**Point defects in crystals that contain manganese compared by distance to the site's neighbours and change in volume per atom**

This table gathers the distance to the site's neighbours and change in volume per atom of 15 point defects in crystals that contain manganese, all computed at the MACE-MPA-0 level with MACE.

```
crystal	crystal structure	defect	mean distance to neighbours (Å)	change in volume (%)
KMnF3	cubic perovskite	25% Cu	2.126	-2.71
LiNbMnO4	P4_322	N-doped, cell of 28 atoms	1.849	-1.70
MnFeNi3Pd3	Pmmm	16.7% Li	2.681	-1.40
YMn2O4	C2/c	25% Fe	1.978	-0.67
Mn2GaCo	F-43m	Ge-doped, cell of 32 atoms	2.480	-0.21
NaMnSb	P4/nmm	Cr-doped, cell of 24 atoms	2.757	0.15
Mn3Fe3Ge2	Amm2	8.33% Co	2.547	0.60
MnNi2Sn	Heusler	25% Mg	2.676	1.15
Mn2SiS4	Pnma	Au-doped, cell of 28 atoms	2.756	1.15
MnCo2Sn	Heusler	Rh-doped, cell of 32 atoms	2.653	1.18
Mn3Cd2O8	P6_3mc	F-doped, cell of 26 atoms	2.174	1.19
Mn2ZnSe4	I4_1/amd	Mg-doped, cell of 28 atoms	2.572	1.66
Na2Mn3O7	P-1	H-doped, cell of 24 atoms	2.060	1.83
MnO2	P4_2nm	Nb-doped, cell of 36 atoms	1.986	3.41
MnFe2Ni9	P4/mmm	11.1% Au	2.646	6.29
```

Knowing the distance to the site's neighbours of one of these crystals says little about its change in volume per atom. Among these crystals, MnFe2Ni9 with 11.1% Au has the largest change in volume per atom, at 6.29 %, and KMnF3 with 25% Cu the smallest, at -2.71 %. Although their distances to the site's neighbours are almost equal (2.653 Å for Rh-doped MnCo2Sn, 2.646 Å for MnFe2Ni9 with 11.1% Au), the two differ markedly in change in volume per atom, at 1.18 % and 6.29 %.